### Calculated maximum atomic spin moment, distance to the site's neighbours and change in volume per atom of point defects in crystals that contain nitrogen

This table collects the calculated maximum atomic spin moment, distance to the site's neighbours and change in volume per atom of 7 point defects in crystals that contain nitrogen. All values come from PBEsol calculations carried out in VASP.

```
crystal   crystal structure                                              defect  max. spin moment of an atom (μB)  mean distance to neighbours (Å)  change in volume (%)
GaN                  Cmc2_1   25% Eu, −1.2% biaxial strain in the (11-20) plane                             6.054                            2.180                  10.7
AlBN2                 P-4m2                          Pb-doped, cell of 32 atoms                             0.137                            2.145                   4.6
Mg3BN3             P6_3/mmc                          Ge-doped, cell of 42 atoms                             0.276                            1.894                   4.2
Sc5Al2N7              I-4m2                                             14.3% C                             0.361                            2.110                   2.2
Si3Ge3N8                 C2                           O-doped, cell of 28 atoms                             0.326                            1.925                   1.7
Al3B5N8                  Cm                          Ge-doped, cell of 32 atoms                             0.168                            1.884                   0.5
MgGeN2                 P3m1  11.1% Ga, +1.6% biaxial strain in the (0001) plane                             0.237                            1.853                   0.2
```

There is a general tendency for a larger distance to the site's neighbours to be accompanied by a larger change in volume per atom. Compare Sc5Al2N7 with 14.3% C with Ge-doped Mg3BN3: the distance to the site's neighbours is 2.110 Å for Sc5Al2N7 with 14.3% C and 1.894 Å for Ge-doped Mg3BN3, so larger for Sc5Al2N7 with 14.3% C, whereas the change in volume per atom of Sc5Al2N7 with 14.3% C, 2.2 %, is smaller than that of Ge-doped Mg3BN3, 4.2 %. The largest change in volume per atom in the table belongs to GaN with 25% Eu, at 10.7 %, and the smallest to MgGeN2 with 11.1% Ga, at 0.2 %.